Calculated interlayer binding energy, layer spacing and mean nearest-neighbour distance of sheets that contain bismuth

Data: interlayer binding energy, layer spacing and mean nearest-neighbour distance of 6 sheets that contain bismuth, each value calculated in MACE 0.3.16 with MACE-MPA-0+D3(BJ).

<table>
<tr><th>crystal</th><th>form</th><th>binding energy of the two layers (J/m²)</th><th>layer spacing (Å)</th><th>mean nearest-neighbour distance (Å)</th></tr>
<tr><td>BiSbTeSe2</td><td>parallel, Se over Bi</td><td>0.3598</td><td>9.907</td><td>2.9042</td></tr>
<tr><td>BiSbTe2S</td><td>parallel, Te over Sb</td><td>0.3883</td><td>10.065</td><td>2.9701</td></tr>
<tr><td>BiSbTe2Se</td><td>turned 180°, Te over Bi</td><td>0.4212</td><td>10.030</td><td>2.9813</td></tr>
<tr><td>Bi2Te2Se</td><td>parallel, Te over Bi</td><td>0.4134</td><td>10.297</td><td>3.0522</td></tr>
<tr><td>BiSbTe3</td><td>turned 180°, Te over Bi</td><td>0.4794</td><td>10.265</td><td>3.0556</td></tr>
<tr><td>Bi2Te3</td><td>parallel, Te over a deeper Te</td><td>0.4917</td><td>10.233</td><td>3.0974</td></tr>
</table>

Crystals with a larger layer spacing mostly have a larger mean nearest-neighbour distance as well. An exception: Bi2Te2Se, with a larger layer spacing than Bi2Te3 (10.297 Å against 10.233 Å), has a mean nearest-neighbour distance of 3.0522 Å, which is smaller than the 3.0974 Å of Bi2Te3. The largest layer spacing belongs to Bi2Te2Se (10.297 Å), the smallest layer spacing to BiSbTeSe2 (9.907 Å).